The values in the table come from SevenNet-0 calculations in SevenNet 0.13.0 and give the defect formation energy and outward shift of the neighbours of 11 oxygen vacancies in crystals that contain oxygen.

| crystal | crystal structure | defect | defect formation energy (eV) | mean outward shift of neighbours (Å) |
|---|---|---|---|---|
| ZrHfGe2O8 | P422 | O vacancy, cell of 23 atoms | 4.2 | -0.390 |
| HfTiSi2O8 | P3 | O vacancy (site 3 of 4), cell of 35 atoms | 5.9 | -0.286 |
| AlGaO3 | R32 | O vacancy (site 1 of 2), cell of 39 atoms | 5.3 | -0.091 |
| Zr3NbO8 | Pmm2 | O vacancy (site 3 of 6), cell of 23 atoms | 5.2 | -0.083 |
| ZrHfO4 | P-4m2 | O vacancy (next to 2 Zr), cell of 23 atoms | 6.2 | -0.073 |
| CdO | rock salt | O vacancy, cell of 31 atoms | 3.1 | -0.032 |
| Si3GeO8 | P2/m | O vacancy (site 2 of 4), cell of 47 atoms | 4.4 | -0.014 |
| MgZnO2 | R-3m | O vacancy (next to 6 Mg), cell of 31 atoms | 7.4 | 0.038 |
| LaAlO3 | I4/mcm | O vacancy (site 1 of 2), cell of 39 atoms | 7.1 | 0.083 |
| Zn3CdO4 | P3m1 | O vacancy (site 2 of 4), cell of 31 atoms | 4.3 | 0.195 |
| Zr2HfTiO8 | Cmm2 | O vacancy (site 2 of 4), cell of 23 atoms | 5.5 | 0.226 |

The outward shift of the neighbours is largest for the O vacancy in Zr2HfTiO8, at 0.226 Å, and smallest for the O vacancy in ZrHfGe2O8, at -0.390 Å. The table shows no clear relation between the defect formation energy and the outward shift of the neighbours. Only neutral defects appear, and the reference for exchanged atoms is the pure elements.